Using HSE06@PBE in GPAW, we calculated the band gaps of 13 crystals that contain hydrogen, and the results are listed below. Structure relaxation was done separately, with PBEsol, ahead of the calculations reported here. Mean atomic mass needs no calculation of the crystal. It is fixed by the formula.

```
crystal        structure  band gap (eV)  mean atomic mass (u)
SnPbH2O             Pmmn          0.553                  68.8
Rb4HCl3           P4/mmm          4.277                  56.2
Ba3ReH7         P6_3/mmc          1.140                  55.0
Sr2CaGa3Ge3H3         R3          0.963                  53.8
NaZnHBr2            Pmmm          2.675                  49.8
SrHCl             P4/nmm          5.036                  41.4
NbBiH2O6             R-3          2.422                  40.0
LaH2F             P6/mmm          3.248                  40.0
LiAg3H4F8           R-3m          3.849                  30.4
K2H4BrCl5O2           P1          3.765                  26.5
Na4HF3             Pm-3m          6.603                  18.7
NaHS              P2_1/m          4.348                  18.7
LiAlH4             P-43m          4.967                   6.3
```

A higher mean atomic mass mostly comes with a smaller band gap in this table, though not in every case. Exceptions exist. Take Rb4HCl3: its mean atomic mass, 56.2 u, is higher than that of NbBiH2O6, 40.0 u. Yet its band gap, 4.277 eV, is larger than that of NbBiH2O6, 2.422 eV.

Splitting the table, the 3 entries that contain fluorine come out at a mean band gap of 4.567 eV, compared with 3.015 eV for the remainder. Of all entries, Na4HF3 has the largest band gap at 6.603 eV, and SnPbH2O has the smallest band gap at 0.553 eV. Not every crystal here is necessarily makeable, and these calculations cannot settle that. Some exist only on paper.